The following 11 crystals of four elements were calculated with SevenNet-l3i5. The program was SevenNet 0.13.0. The table shows their maximum zone-centre phonon frequency without LO shift, volume per atom, formation energy and density.

| crystal | max. phonon at Γ, no LO shift (cm⁻¹) | volume per atom (Å³) | formation energy (eV/atom) | density (g/cm³) |
|---|---|---|---|---|
| FeCoNiPd (Pmmm) | 249 | 12.29 | 0.002 | 9.456 |
| SrZnAlSi2 (P3m1) | 299 | 22.79 | -0.235 | 3.442 |
| Al3NiCuPt (P4mm) | 362 | 13.41 | -0.625 | 8.218 |
| CoCuSi2As2 (R3m) | 376 | 15.20 | -0.155 | 5.982 |
| AlBiAsP (Pmm2) | 382 | 28.23 | -0.113 | 5.028 |
| Al3Ga2Sb2N3 (R3m) | 649 | 16.96 | -0.360 | 4.955 |
| Ga2CdGeN4 (I-4) | 656 | 12.64 | -0.195 | 6.250 |
| SrCaSn2O6 (Imm2) | 693 | 13.41 | -2.211 | 5.711 |
| ZrSnPb2O6 (I4mm) | 745 | 14.69 | -1.909 | 8.142 |
| Sr2ZrRuO6 (Amm2) | 766 | 13.71 | -2.452 | 5.614 |
| Lu2TaPO8 (Cm) | 931 | 11.46 | -2.851 | 8.327 |

On the whole, the density is lower where the volume per atom is larger. This is a tendency, not a law. Compare ZrSnPb2O6 and SrCaSn2O6. The volume per atom of ZrSnPb2O6 is larger, at 14.69 Å³ against 13.41 Å³. Yet its density is higher: 8.142 g/cm³ against 5.711 g/cm³. The atoms of ZrSnPb2O6 take up more room than those of SrCaSn2O6. Even so, ZrSnPb2O6 is denser. Its atoms are heavier on average, with 72 u against 46 u. This fully accounts for the difference. The mean density is 4.922 g/cm³ among the 3 crystals that contain strontium. It is 7.045 g/cm³ among all other entries.